Here we turn to 12 crystals that contain gold, whose bulk modulus, Young's modulus and longitudinal speed of sound were calculated with PET-MAD-S 1.6. All calculations were made in UPET, and the table below sets out the results.

| crystal | structure | bulk modulus (GPa) | Young's modulus (GPa) | longitudinal speed of sound (km/s) |
|---|---|---|---|---|
| Ga2InAu3C3 | P-62m | 120.55 | 92.4 | 4.04 |
| Cu2AgAu | I4/mmm | 123.83 | 100.8 | 3.74 |
| AuPt | R-3m | 182.74 | 99.3 | 3.39 |
| CuAuPdSn2 | P3m1 | 94.51 | 53.2 | 3.36 |
| MgAu | CsCl type | 76.10 | 77.3 | 3.32 |
| InCu2Au2Sn | I4mm | 96.15 | 63.0 | 3.30 |
| Ag9AuBi2 | Cmmm | 88.28 | 49.9 | 3.15 |
| KNaAu4 | P6_3mc | 68.62 | 66.5 | 3.06 |
| In3Ag7Au2 | Amm2 | 74.42 | 53.6 | 3.03 |
| Au2Bi | cubic Laves | 114.38 | 51.9 | 3.00 |
| Ag3Au3Sn2 | Pmm2 | 85.85 | 45.4 | 2.94 |
| Au2O | Pn-3m | 106.67 | 1.4 | 2.89 |

On the whole, the longitudinal speed of sound is higher where the Young's modulus is higher. This is a tendency, not a strict law. KNaAu4 is an exception: its Young's modulus is higher than that of CuAuPdSn2 (66.5 GPa against 53.2 GPa), yet its longitudinal speed of sound is lower, 3.06 km/s against 3.36 km/s.